### Crystals that contain gallium: minimum direct gap, effective electron mass, effective hole mass and density

The table lists the minimum direct gap, effective electron mass, effective hole mass and density of 13 crystals that contain gallium, calculated with PBEsol in VASP.

| crystal | structure | minimum direct gap (eV) | electron mass (mₑ) | hole mass (mₑ) | density (g/cm³) |
|---|---|---|---|---|---|
| AlGa2BP4 | P3m1 | 0.64 | 0.234 | 0.3 | 3.47 |
| Al4GaB7N12 | P3m1 | 2.73 | 0.437 | 0.7 | 3.73 |
| Al5GaN6 | P31m | 3.72 | 0.289 | 0.6 | 3.76 |
| ScGaAsP | R3m | 1.18 | 0.543 | 0.3 | 3.79 |
| Al3Ga3P2N4 | Cm | 2.40 | 0.206 | 0.8 | 4.20 |
| AlGa2In3P6 | C2 | 1.17 | 0.107 | 0.2 | 4.25 |
| Al5Ga5C6N2 | P3m1 | 1.01 | 0.368 | 0.5 | 4.60 |
| Ga8As5P3 | P2 | 0.92 | 0.057 | 0.1 | 4.92 |
| Al3Ga2InSb6 | Pm | 0.56 | 0.040 | 0.1 | 4.94 |
| Ga3As2P | I-4m2 | 0.83 | 0.053 | 0.1 | 4.95 |
| YGaN2 | Pmc2_1 | 1.30 | 0.240 | 1.0 | 5.46 |
| Y4GaN5 | R-3m | 1.02 | 0.251 | 0.5 | 6.19 |
| Zn2GaAgO4 | P2/m | 0.90 | 0.414 | 0.6 | 6.86 |

The effective hole mass and the minimum direct gap tend to rise together: a larger effective hole mass usually goes with a larger minimum direct gap. An exception is Zn2GaAgO4, whose effective hole mass of 0.6 mₑ is larger than that of ScGaAsP (0.3 mₑ), while its minimum direct gap, 0.90 eV, is smaller than that of ScGaAsP, 1.18 eV. Likewise, AlGa2BP4 has a larger effective hole mass than Ga8As5P3 (0.3 mₑ and 0.1 mₑ), while its minimum direct gap is smaller, with 0.64 eV compared with 0.92 eV.